**Elastic constant C44 and elastic constant C33 of elemental crystals**

This table lists the elastic constant C44 and elastic constant C33 of 9 elemental crystals. The values were calculated with CHGNet 0.3.0 in the chgnet package.

```
crystal	structure	C44 (GPa)	C33 (GPa)
Co	hcp	17	173
Ti	hcp	8	88
Ge	I4/mmm	1	103
Al	hcp	9	64
La	hcp	2	30
La	P6_3/mmc	2	30
Si	I4/mmm	29	125
Zr	P6/mmm	4	121
Ru	hcp	26	405
```

When the elastic constant C33 is higher, the elastic constant C44 is usually higher too. One exception can be seen when Ge is compared with Al. Ge has the higher elastic constant C33, 103 GPa against 64 GPa. But its elastic constant C44 is lower, 1 GPa against 9 GPa.